This table gives 11 crystals of four elements with their density, band gap and volume per atom, calculated in GPAW 26.7.0 with LDA. Mean atomic mass is not a calculated result. It follows from the formula.

```
crystal      structure  density (g/cm³)  band gap (eV)  volume per atom (Å³)  mean atomic mass (u)
ZnAlPS             R3m            3.348            2.0                  19.3                 38.85
Ti3NbSi2Ge2       Pmmm            6.132            0.0                  14.8                 54.74
CuSbPCl           P3m1            5.292            0.4                  19.7                 62.93
GeBiSbS4         I-4m2            5.555            0.0                  22.7                 75.94
CaMgCdSb2         P3m1            5.252            0.6                  26.6                 84.06
MgPbSeS            R3m            6.408            0.5                  22.2                 85.63
Ti3Ir3Si2Ge      P-62m           10.973            0.0                  14.3                 94.34
HfTaSiC            R3m           11.713            0.0                  14.2                 99.88
Sn2Pb2SeS3        Fmm2            6.947            0.0                  24.7                103.37
Ti4CoIr3Sb4      P-43m           10.168            0.9                  17.9                109.51
CdPb3Te3Se        Pmmm            8.451            0.0                  29.4                149.47
```

A higher density generally goes with a higher mean atomic mass here, though not in every case. One exception: the density of Ti3NbSi2Ge2 is higher than that of CaMgCdSb2, 6.132 g/cm³ against 5.252 g/cm³, yet its mean atomic mass, 54.74 u, is lower than 84.06 u. Volume per atom: 26.6 Å³ for CaMgCdSb2, 14.8 Å³ for Ti3NbSi2Ge2. Because of this, CaMgCdSb2 is less dense than Ti3NbSi2Ge2 even though its atoms are heavier. Of all entries, HfTaSiC has the highest density, 11.713 g/cm³, and ZnAlPS the lowest density, 3.348 g/cm³. For the 3 crystals that contain silicon, mean density is 9.606 g/cm³. For all others it is 6.428 g/cm³.